Mean nearest-neighbour distance, work function and density of states near the Fermi level in a set of films with (110) faces

Each row is one of 11 films with (110) faces. The mean nearest-neighbour distance, work function and density of states near the Fermi level come from calculations with WC. The program was SIESTA.

```
crystal       crystal structure    film  mean nearest-neighbour distance (Å)  work function (eV)  DOS within 0.2 eV of the Fermi level (states/eV per atom)
FeN(110)            zinc blende  10.5 Å                                 1.78                 4.9                                                       0.63
TiMoN(110)               I4_1md   5.9 Å                                 1.98                 3.2                                                       0.97
BaCa(110)             CsCl type  13.1 Å                                 3.82                 1.1                                                       1.31
LiPd2Sb(110)            Heusler   6.8 Å                                 2.63                 4.1                                                       0.35
ZnNi(110)                P4/mmm   7.7 Å                                 2.45                 4.4                                                       0.65
Al3Rh(110)               P4/mmm  10.1 Å                                 2.63                 4.3                                                       0.60
NiCu(110)                P4/mmm   3.5 Å                                 2.39                 4.9                                                       1.77
GaBi(110)           zinc blende   6.8 Å                                 2.76                 4.1                                                       0.15
LuS(110)              rock salt   9.4 Å                                 2.62                 2.7                                                       0.67
Ti(110)                     fcc  18.6 Å                                 2.81                 2.7                                                       1.64
FeNi(110)                P4/mmm   8.7 Å                                 2.44                 4.3                                                       0.84
```

3 crystals in the table contain nickel. Their mean work function is 4.5 eV. The rest average 3.4 eV. Compare the work function with the mean nearest-neighbour distance. In most cases the crystal whose work function is larger has the smaller mean nearest-neighbour distance.

Al3Rh(110) and TiMoN(110) break the pattern. With 4.3 eV against 3.2 eV, Al3Rh(110) has the larger work function. Its mean nearest-neighbour distance of 2.63 Å is larger than the 1.98 Å of TiMoN(110). GaBi(110) and LuS(110) also break the pattern. GaBi(110) has the larger work function, at 4.1 eV against 2.7 eV. Yet its mean nearest-neighbour distance is larger: 2.76 Å against 2.62 Å.